### Worked example with crystals of space group P6/mmm and their volume per atom and density

For this exercise we took 19 crystals of space group P6/mmm and calculated their volume per atom and density with PET-OMat-S, using UPET. The results are in the table. Unlike the other columns, the mean atomic mass needed no calculation. We worked it out from the formula.

```
crystal      mean atomic mass (u)  volume per atom (Å³)  density (g/cm³)
YbPt5                       191.4                 18.23            17.44
LaIr5                       183.3                 18.08            16.84
LaCu3Pt2                    120.0                 17.16            11.61
LuCo3Ag2                     94.6                 15.99             9.82
LaTiPb4                     169.3                 28.97             9.70
HfMn6Ge2Sn4                  86.8                 16.14             8.93
LuMn6Ge2Sn4                  86.5                 16.43             8.75
TiTaB4                       45.3                  8.88             8.47
LaCo5                        72.3                 14.48             8.29
LaZn3C2                      59.8                 14.07             7.06
CuGe                         68.1                 16.11             7.02
Sc2Ta2Al3                    76.1                 18.36             6.88
TbYZn4                       84.9                 20.50             6.88
YZn3C2                       51.5                 13.18             6.49
ScZn3C2                      44.2                 12.50             5.87
NaIn2                        84.2                 27.00             5.18
Li2Pd                        40.1                 14.03             4.75
LiC6                         11.3                  8.66             2.16
Li3P                         12.9                 19.67             1.09
```

When we sorted the crystals by mean atomic mass, the density mostly rose along with it: where the mean atomic mass was higher, the density was usually higher too. The trend breaks for NaIn2 and TiTaB4. Although the mean atomic mass of NaIn2 is higher (84.2 u, compared with 45.3 u for TiTaB4), the density of NaIn2 is lower (5.18 g/cm³, compared with 8.47 g/cm³).

Each atom in NaIn2 took up 27.00 Å³, while each atom in TiTaB4 took up 8.88 Å³. This difference in volume was why NaIn2 was the less dense crystal, even with its heavier atoms, because density is the mean atomic mass over the volume per atom. We found a further exception when we compared TbYZn4 with LaCo5. The mean atomic mass of TbYZn4 was higher, at 84.9 u against 72.3 u, while its density was lower, at 6.88 g/cm³ against 8.29 g/cm³. At first it may seem odd that TbYZn4 was less dense than LaCo5 while having heavier atoms. The explanation was the space each atom occupied, 20.50 Å³ for TbYZn4 against 14.48 Å³ for LaCo5. Density is mean atomic mass divided by volume per atom, and here the volume won. Looking down the density column, we found the largest value for YbPt5 (17.44 g/cm³) and the smallest for Li3P (1.09 g/cm³). Among the crystals, 3 contain lithium. Their mean density was 2.67 g/cm³, while the others had a mean density of 9.08 g/cm³. We then looked at a series in which one element moved down its group while the rest stayed the same: ScZn3C2 5.87 g/cm³, YZn3C2 6.49 g/cm³, LaZn3C2 7.06 g/cm³. Here the density rose each time.